Here we look at 13 films with (110) faces that contain phosphorus. For each one, HSE06@PBE calculations in GPAW gave the band gap and ionisation energy shown in the table. The structures themselves were relaxed with PBEsol, not with the method used for the values.

```
crystal	crystal structure	film	band gap (eV)	ionisation energy (eV)
LuPO4(110)	I4_1/amd	9.6 Å	6.530	8.90
GaPO4(110)	C222_1	5.0 Å	6.391	9.72
Li4PC2N3(110)	Amm2	4.0 Å	4.080	5.49
Si4PN3O2(110)	–	9 Å, P at the surface	2.925	6.41
GaInP2(110)	I-42d	4.0 Å	2.497	5.92
GaAlP2(110)	Pmc2_1	10.0 Å	2.316	5.93
LiZnP(110)	–	8 Å, Li at the surface	2.041	4.55
GaP(110)	zinc blende	21.1 Å	1.707	5.73
In2AsP(110)	I-42d	8.5 Å	1.650	5.39
Al3P2N(110)	–	12 Å, N at the surface	1.318	5.27
B3AsP2(110)	–	10 Å, As at the surface	1.280	5.60
BPC2(110)	P222_1	14.3 Å	0.905	5.29
In5Sb2P3(110)	–	10 Å, Sb at the surface	0.812	4.55
```

- Where the band gap is larger, the ionisation energy is usually higher too.
- B3AsP2(110) and LiZnP(110) break the rule: LiZnP(110) has a larger band gap (2.041 eV against 1.280 eV) and still a lower ionisation energy (4.55 eV against 5.60 eV).
- Li4PC2N3(110) is another exception: its band gap is larger than that of GaAlP2(110) (4.080 eV against 2.316 eV), yet its ionisation energy is lower (5.49 eV against 5.93 eV).